Table of change in volume per atom and distance to the site's neighbours: point defects in crystals that contain tellurium

For each of 16 point defects in crystals that contain tellurium, the table lists the change in volume per atom and distance to the site's neighbours. These are computed values, obtained with rev-vdW-DF2 as implemented in CP2K.

| crystal | crystal structure | defect | change in volume (%) | mean distance to neighbours (Å) |
|---|---|---|---|---|
| PtTeSe | C2/m | 8.33% In | 1.5 | 2.7690 |
| Bi3TeSe2 | P3m1 | 25% Cl | 1.1 | 2.9974 |
| ZrPtTeS3 | P3m1 | 16.7% As | 0.6 | 2.4967 |
| SnSb2Te4 | R-3m | Bi-doped, cell of 28 atoms | 0.5 | 3.2093 |
| ZnCu2GeTe4 | I-4 | Al-doped, cell of 40 atoms | 0.5 | 2.6719 |
| ZrTiPt2Te8 | P2/m | 6.25% Bi | 0.4 | 2.8153 |
| TiWTe4 | P-6m2 | 25% Bi | 0.3 | 3.0883 |
| Hf2TeSe2S | P3m1 | 25% Cl | 0.1 | 2.7028 |
| TaTeSe | P-6m2 | Nb-doped, cell of 24 atoms | 0.0 | 2.8236 |
| Sn3PbTe4 | Cmmm | Cl-doped, cell of 32 atoms | -0.3 | 3.2520 |
| HfTe2 | CdI2 type | Br-doped, cell of 27 atoms | -0.3 | 2.8509 |
| TaWTe4 | P-6m2 | Nb-doped, cell of 24 atoms | -0.4 | 2.8147 |
| PdPtTe2 | R3m | 7.14% As | -1.2 | 2.4749 |
| W2TeS3 | Pmn2_1 | Br-doped, cell of 24 atoms | -1.8 | 2.6861 |
| Ge2TeS | Pm | 25% Sb | -2.2 | 2.9282 |
| Ge2BiSbTe5 | R3m | 20% As | -5.7 | 2.8007 |

Sorting the crystals by change in volume per atom does not bring the distance to the site's neighbours into any recognisable order. No crystal in the table exceeds the distance to the site's neighbours of Cl-doped Sn3PbTe4, which is 3.2520 Å, and none falls below that of PdPtTe2 with 7.14% As, which is 2.4749 Å.